### Maximum zone-centre phonon frequency without LO shift and lattice parameter a of crystals of space group R-3m that contain fluorine from calculation

We calculated the maximum zone-centre phonon frequency without LO shift and lattice parameter a of 10 crystals of space group R-3m that contain fluorine using PET-MAD-S 1.6+D3(BJ) as implemented in UPET 0.3.1, and the results are collected in the following table. The mean atomic mass given in the table follows from the composition alone and does not depend on the calculations.

```
crystal     mean atomic mass (u)  max. phonon at Γ, no LO shift (cm⁻¹)   a (Å)
BaCdCl2F2                  59.77                                329.87  4.9666
RbLaF4                     50.06                                414.67  4.2195
AgBiF4                     65.47                                424.05  4.0896
NaSbF4                     36.79                                439.19  4.0048
NaPF4                      21.66                                448.42  3.8598
NaYF4                      31.31                                461.87  3.8929
RbYF4                      41.73                                462.12  3.9944
LiAgSb2F12                 36.64                                703.25  5.5679
NaLiSb2F12                 31.34                                708.96  5.5992
Li2TiWF12                  29.60                                766.74  5.6506
```

The maximum zone-centre phonon frequency without LO shift tends to decrease as the mean atomic mass increases, so that crystals whose mean atomic mass is higher mostly show a lower maximum zone-centre phonon frequency without LO shift. This trend does not hold for every pair, however. Of LiAgSb2F12 and NaPF4, LiAgSb2F12 has the higher mean atomic mass (36.64 u against 21.66 u), yet its maximum zone-centre phonon frequency without LO shift (703.25 cm⁻¹) is higher than that of NaPF4 (448.42 cm⁻¹). The highest maximum zone-centre phonon frequency without LO shift in the table is found for Li2TiWF12, at 766.74 cm⁻¹, and the lowest for BaCdCl2F2, at 329.87 cm⁻¹.